This table gives 9 crystals that contain phosphorus and their minimum direct gap, volume per atom, formation energy and density. All values come from r2SCAN+rVV10 calculations run in VASP 6.6.1.

```
crystal     structure  minimum direct gap (eV)  volume per atom (Å³)  formation energy (eV/atom)  density (g/cm³)
Ga2PN            Amm2                     0.18                 16.77                      -0.051            4.565
B3PN2           P-6m2                     0.25                 11.40                      -0.160            2.219
Al2GaSbP2        P3m1                     0.26                 23.02                      -0.414            3.696
InBP2           P-4m2                     0.67                 17.69                      -0.021            4.401
SnPI             P3m1                     1.08                 29.45                      -0.166            5.198
Ga4As3P            Pc                     1.30                 21.88                      -0.450            5.072
NbTl3P2Cl2       Fmm2                     1.34                 29.14                      -0.515            5.975
AlB2PN2         I-4m2                     1.56                  9.32                      -0.773            3.194
SiP               R3m                     2.21                 20.48                      -0.169            2.394
```

Of the crystals in the table, InBP2 has the highest formation energy, at -0.021 eV/atom. AlB2PN2 has the lowest, at -0.773 eV/atom. Most crystals with a higher formation energy show a smaller minimum direct gap. Compare InBP2 and B3PN2. The formation energy is -0.021 eV/atom for InBP2 and -0.160 eV/atom for B3PN2. The minimum direct gap is 0.67 eV for InBP2 and 0.25 eV for B3PN2. So InBP2 has the higher formation energy but the larger minimum direct gap. SnPI and Al2GaSbP2 likewise depart from the pattern. Although SnPI has a higher formation energy (-0.166 eV/atom versus -0.414 eV/atom), its minimum direct gap is larger (1.08 eV versus 0.26 eV). A similar formation energy does not mean a similar minimum direct gap. SnPI and SiP have a formation energy of -0.166 eV/atom and -0.169 eV/atom, but a minimum direct gap of 1.08 eV and 2.21 eV.